Calculated values of maximum atomic spin moment and gap between filled and empty levels for nitrogen interstitials

We calculated the maximum atomic spin moment and gap between filled and empty levels of 13 nitrogen interstitials with HSE06, running VASP, and the values are set out in the table below. The atomic positions and cells had been relaxed with PBEsol before the present calculations were made.

| crystal | crystal structure | defect | max. spin moment of an atom (μB) | gap between filled and empty levels (eV) |
|---|---|---|---|---|
| Si2GeN4 | P2_1/m | N interstitial, cell of 29 atoms | 0.589 | 2.876 |
| Si3N4 | P6_3/m | N interstitial, cell of 29 atoms | 0.532 | 2.363 |
| BN | wurtzite | N interstitial, cell of 37 atoms | 0.527 | 1.258 |
| Al3NO3 | R-3m | N interstitial, cell of 29 atoms | 0.488 | 2.896 |
| Ga2InN3 | P3m1 | N interstitial, cell of 25 atoms | 0.431 | 0.250 |
| Ge3N4 | P6_3/m | N interstitial, cell of 29 atoms | 0.357 | 2.028 |
| Li2SnN2 | P-3m1 | N interstitial, cell of 31 atoms | 0.356 | 1.540 |
| MgGeN2 | R3m | N interstitial, cell of 29 atoms | 0.331 | 1.464 |
| Sc3In2N5 | C2/m | N interstitial, cell of 31 atoms | 0.276 | 1.208 |
| ScGaInN3 | Imm2 | N interstitial, −2.4% biaxial strain in the (001) plane, cell of 31 atoms | 0.267 | 1.645 |
| ScAlN2 | P4/mmm | N interstitial, cell of 33 atoms | 0.240 | 0.586 |
| YSc2Al3N6 | C2 | N interstitial, cell of 37 atoms | 0.231 | 0.501 |
| GaAlN2 | R-3m | N interstitial, cell of 33 atoms | 0.209 | 0.000 |

Where the maximum atomic spin moment was larger, the gap between filled and empty levels was mostly larger too. One exception was the N interstitial in Ga2InN3: its maximum atomic spin moment was larger than that of the N interstitial in ScGaInN3 (0.431 μB against 0.267 μB), yet its gap between filled and empty levels, 0.250 eV, was smaller than the 1.645 eV of the N interstitial in ScGaInN3.